## The gap between filled and empty levels, outward shift of the neighbours and maximum shift of a host atom of point defects in crystals that contain sulfur

Calculations with PBE+D3(BJ) in GPAW 26.7.0 give the gap between filled and empty levels, outward shift of the neighbours and maximum shift of a host atom of the 6 point defects in crystals that contain sulfur collected in the table.

| crystal | crystal structure | defect | gap between filled and empty levels (eV) | mean outward shift of neighbours (Å) | max. shift of a host atom (Å) |
|---|---|---|---|---|---|
| WMoTe2S2 | P3m1 | Mo-on-W antisite, cell of 24 atoms | 0.11 | 0.00 | 0.0 |
| HfSeS | P2/m | Se-on-Hf antisite (next to 4 S and 2 Se), −3% biaxial strain in the (100) plane, cell of 24 atoms | 0.23 | -0.03 | 0.0 |
| WS2 | P6_3/mmc | S vacancy, cell of 23 atoms | 0.39 | -0.04 | 0.1 |
| WMoS4 | P-6m2 | S vacancy (next to 3 W), cell of 23 atoms | 0.43 | -0.04 | 0.1 |
| Ga4Se3S | P3m1 | Se vacancy (site 3 of 3), cell of 31 atoms | 0.36 | -0.22 | 0.2 |
| Al2SeS | R3m | Al-on-S antisite, cell of 28 atoms | 0.00 | 0.41 | 0.5 |

Of all the crystals listed, the S vacancy in WMoS4 has the largest gap between filled and empty levels (0.43 eV) and the Al-on-S antisite in Al2SeS the smallest (0.00 eV). There is a tendency for gap between filled and empty levels and outward shift of the neighbours to run in opposite directions: a larger gap between filled and empty levels generally comes with a smaller outward shift of the neighbours. The tendency has exceptions. One is the S vacancy in WMoS4, which has a larger gap between filled and empty levels than the Se vacancy in Ga4Se3S (0.43 eV against 0.36 eV) but an outward shift of the neighbours of -0.04 Å, larger than the -0.22 Å of the Se vacancy in Ga4Se3S.